The surface energy and work function of films with (100) faces that contain palladium from calculation

For each of 11 films with (100) faces that contain palladium, the table gives the surface energy and work function as calculated with LDA in VASP.

```
crystal,crystal structure,film,surface energy (J/m²),work function (eV)
PdPtSi2(100),Pmn2_1,5.3 Å,1.7,4.96
Co3Pd2PtO6(100),C2/m,12.7 Å,2.5,5.73
CoNi2Pd3(100),C2/m,6.4 Å,1.9,5.42
LaGa3Pd(100),I-4m2,6.3 Å,1.3,3.91
PdSe2(100),Pa-3,9.3 Å,0.5,4.99
LaPd2Sb2(100),P4/nmm,6.9 Å,1.0,4.33
CoHgPd2O4(100),C2/m,17.7 Å,2.1,4.50
Pd2GeSn(100),Pmn2_1,7.1 Å,1.4,4.71
Rb2PdTe2(100),Immm,7.9 Å,0.7,3.14
PdPt(100),P4/nmm,8.2 Å,2.4,5.51
Pd4S(100),P-42_1c,10.1 Å,1.9,5.18
```

Where the work function is larger, the surface energy is mostly higher too. An exception to this is PdSe2(100). Its work function (4.99 eV) is larger than that of LaGa3Pd(100) (3.91 eV), yet its surface energy (0.5 J/m²) is lower than the 1.3 J/m² of LaGa3Pd(100).

Another exception concerns PdPtSi2(100) and CoHgPd2O4(100): PdPtSi2(100) has the larger work function (4.96 eV against 4.50 eV), yet its surface energy of 1.7 J/m² is lower than the 2.1 J/m² of CoHgPd2O4(100). Although PdPtSi2(100) and PdSe2(100) match closely in work function (4.96 eV against 4.99 eV), their surface energy is clearly different (1.7 J/m² against 0.5 J/m²).